# Computed surface energy and mean nearest-neighbour distance of selected films that contain arsenic

This entry collects calculated values of the surface energy and mean nearest-neighbour distance for 13 films that contain arsenic. All calculations were carried out in UPET at the PET-OMat-S level.

| crystal | crystal structure | film | surface energy (J/m²) | mean nearest-neighbour distance (Å) |
|---|---|---|---|---|
| NiAs2(311) | fluorite | 8.8 Å | 0.71 | 2.43 |
| AlIn4As3P2(11-20) | R3m | 6.4 Å | 0.52 | 2.55 |
| WAs2(100) | C2/m | 8.0 Å | 1.12 | 2.58 |
| AlGa4As5(11-20) | R3m | 4.1 Å | 0.47 | 2.43 |
| Al3Ga3Sb2As3P(010) | Cm | 12.3 Å | 0.53 | 2.47 |
| Al5SbAs3P(11-20) | R3m | 6.1 Å | 0.68 | 2.45 |
| Ga3In2As3P2(010) | Imm2 | 8.1 Å | 0.55 | 2.47 |
| NaFeAs(100) | P4/nmm | 5.8 Å | 0.62 | 2.56 |
| Mo5As4(110) | I4/m | 6.8 Å | 0.94 | 2.56 |
| BaNbMnAs2(100) | I-4m2 | 4.0 Å | 1.00 | 2.65 |
| GaIn2SbAs2(11-20) | P3m1 | 8.6 Å | 0.34 | 2.62 |
| TaNb3As2P2(010) | Cm | 5.1 Å | 2.35 | 2.47 |
| Al2AsP(110) | Pmn2_1 | 10.2 Å | 0.69 | 2.37 |

The values of the mean nearest-neighbour distance and of the surface energy appear largely unrelated in the present selection. Of all entries, the surface energy is highest for TaNb3As2P2(010) and lowest for GaIn2SbAs2(11-20), the values being 2.35 J/m² and 0.34 J/m² respectively. The 4 crystals that contain gallium have a mean surface energy of 0.47 J/m², against 0.96 J/m² for the remaining entries.